The table below lists the calculated maximum shift of a host atom and defect formation energy of 6 potassium interstitials. All values were obtained with PET-OMat-S in UPET.

```
crystal   crystal structure                            defect  max. shift of a host atom (Å)  defect formation energy (eV)
BaSi2                P4_332  K interstitial, cell of 25 atoms                           0.59                          4.13
K5Br2Cl3               C2/m  K interstitial, cell of 31 atoms                           0.60                          1.51
Cu3AsS4               P-43m  K interstitial, cell of 33 atoms                           1.55                          1.01
K2PdC2                P-3m1  K interstitial, cell of 31 atoms                           0.65                          0.48
KNaSb2O6                 R3  K interstitial, cell of 31 atoms                           2.13                         −0.50
KNaH2S2                  Pm  K interstitial, cell of 37 atoms                           2.23                         −0.57
```

When the crystals are compared pairwise, the one with the larger maximum shift of a host atom mostly has the lower defect formation energy. An exception is found in the K interstitial in Cu3AsS4 and the K interstitial in K2PdC2. The maximum shift of a host atom is 1.55 Å for the K interstitial in Cu3AsS4 and 0.65 Å for the K interstitial in K2PdC2, so the K interstitial in Cu3AsS4 has the larger maximum shift of a host atom, while its defect formation energy, 1.01 eV, is higher than that of the K interstitial in K2PdC2, 0.48 eV.

The maximum shift of a host atom is almost equal for the K interstitial in BaSi2 (0.59 Å) and the K interstitial in K5Br2Cl3 (0.60 Å), whereas the defect formation energy is 4.13 eV for the former and 1.51 eV for the latter. Among these crystals, the K interstitial in KNaH2S2 has the largest maximum shift of a host atom (2.23 Å), while the K interstitial in BaSi2 has the smallest (0.59 Å). The defects are neutral, and their energies refer to atoms exchanged with the pure elements.